**Crystals that contain selenium compared by band gaps**

Calculations with LDA+SOC in GPAW 26.7.0 supplied the band gaps for the 13 crystals that contain selenium listed here. Before these calculations, the structures were relaxed with a different method, PBEsol. Unlike the other columns, the mean atomic mass was not calculated but derived from each formula.

\begin{tabular}{lrrr}
\hline
crystal & structure & mean atomic mass (u) & band gap (eV) \\
\hline
CaZnTeSe & P3m1 & 78.01 & 1.04 \\
SrSe2 & I4/mcm & 81.85 & 0.39 \\
In3AgAs2Se2 & P-4m2 & 95.01 & 0.00 \\
ZrHfSe4 & I-4m2 & 97.60 & 0.00 \\
Y3SeS2 & Immm & 68.30 & 0.00 \\
In3AuAs2Se2 & P-4m2 & 106.15 & 0.00 \\
Na2Se & Pn-3m & 41.65 & 1.20 \\
RbAu3Se2 & P-3m1 & 139.05 & 0.82 \\
In3CuAs2Se2 & P-4m2 & 89.47 & 0.00 \\
Li2Se & Pn-3m & 30.95 & 2.35 \\
Ta2SeC & Imm2 & 113.22 & 0.00 \\
Ag2Se & Pn-3m & 98.24 & 1.30 \\
Au2Se & Pn-3m & 157.64 & 1.38 \\
\hline
\end{tabular}

The 3 crystals that contain indium have a mean band gap of 0.00 eV, the others one of 0.85 eV. Knowing the band gap of one of these crystals says little about its mean atomic mass.